Calculated Young's modulus, volume per atom, minimum optical phonon frequency and bulk modulus of crystals that contain selenium

The Young's modulus, volume per atom, minimum optical phonon frequency and bulk modulus given here for 14 crystals that contain selenium are calculated values, obtained with PET-OMat-S+D3(BJ) in UPET 0.3.1.

| crystal | structure | Young's modulus (GPa) | volume per atom (Å³) | min. optical phonon at Γ (cm⁻¹) | bulk modulus (GPa) |
|---|---|---|---|---|---|
| Cd6SeS5 | P-62m | 43.76 | 20.8 | 57.38 | 73.2 |
| Zn4TeSe2S | P-42m | 70.09 | 23.2 | 60.82 | 60.7 |
| W2Mo2Te3Se5 | P3m1 | 84.15 | 21.5 | 14.79 | 54.5 |
| ScAsTeSe2 | R3m | 72.11 | 24.0 | 53.87 | 45.7 |
| Mg6Te2Se3S | P3m1 | 33.34 | 27.4 | 20.25 | 45.7 |
| GeSnSe3S | P3m1 | 50.56 | 23.3 | 27.10 | 42.3 |
| ZrHf3Se3S5 | Cm | 66.02 | 22.8 | 26.85 | 39.1 |
| ScSb3Te5Se | Pm | 47.28 | 30.3 | 43.21 | 34.1 |
| Sn3Se4S2 | R3 | 46.48 | 24.7 | 63.24 | 34.0 |
| Sb4Te4SeS | Pm | 47.41 | 29.4 | 43.02 | 33.3 |
| As3PSe6 | Pm | 44.26 | 22.7 | 55.17 | 31.4 |
| Sb6Te4Se3S2 | Cm | 42.73 | 28.2 | 37.37 | 31.4 |
| HgPbSe2 | P3m1 | 18.90 | 31.9 | 13.90 | 26.9 |
| In2TeSe | P3m1 | 35.56 | 32.2 | 19.62 | 26.8 |

A larger volume per atom is in general accompanied by a lower bulk modulus. One departure is seen for Mg6Te2Se3S, whose volume per atom of 27.4 Å³ is larger than the 22.7 Å³ of As3PSe6, while its bulk modulus of 45.7 GPa is higher than the 31.4 GPa of As3PSe6.